**Table of Poisson's ratio, bulk modulus, minimum optical phonon frequency and elastic constant C13 for crystals of space group R3 that contain sulfur**

This report covers 6 crystals of space group R3 that contain sulfur. Their Poisson's ratio, bulk modulus, minimum optical phonon frequency and elastic constant C13 were obtained from PET-OMAD-S calculations carried out with UPET 0.3.1.

| crystal | Poisson's ratio | bulk modulus (GPa) | min. optical phonon at Γ (cm⁻¹) | C13 (GPa) |
|---|---|---|---|---|
| Sn3TeSe3S2 | 0.24 | 25.1 | 58.8 | 11.79 |
| Ag6BiPS6 | 0.41 | 38.9 | 11.9 | 26.81 |
| Ag6SbPS6 | 0.42 | 30.8 | 19.4 | 32.66 |
| Mg2ZrTiS6 | 0.32 | 75.0 | 92.6 | 52.43 |
| Ta3MoS6 | 0.27 | 146.4 | 106.6 | 117.40 |
| Zr3TeSe3S2 | 0.19 | 26.2 | 69.5 | 6.00 |

If you compare two crystals from the table, the one with the higher elastic constant C13 usually also has the higher bulk modulus. An example that breaks the trend is Sn3TeSe3S2, which has a higher elastic constant C13 than Zr3TeSe3S2 (11.79 GPa and 6.00 GPa) but a bulk modulus that is lower (25.1 GPa and 26.2 GPa). The bulk modulus spans the range from 25.1 GPa for Sn3TeSe3S2 to 146.4 GPa for Ta3MoS6.